# Computed band gaps of crystals of space group P2/m

The following table covers 7 crystals of space group P2/m. It shows their calculated band gaps, obtained with PBEsol in GPAW. A different method, LDA, was used to relax the structures first. Unlike the other columns, the mean atomic mass was not computed. It is simply read off from the formula.

| crystal | band gap (eV) | mean atomic mass (u) |
|---|---|---|
| YScIn2N4 | 1.9 | 52 |
| YScAl2N4 | 0.5 | 30 |
| CoPtMo2Si8 | 0.0 | 56 |
| CoPtRu2Si8 | 0.0 | 57 |
| ZrHf3O8 | 3.8 | 63 |
| ZrTi3O8 | 2.0 | 30 |
| CoPtRuMoSi8 | 0.0 | 56 |

Of the crystals in the table, 3 contain platinum. These have a mean band gap of 0.0 eV. The other crystals have a mean of 2.0 eV. Knowing the band gap of a crystal here tells us little about its mean atomic mass. The two are not clearly related.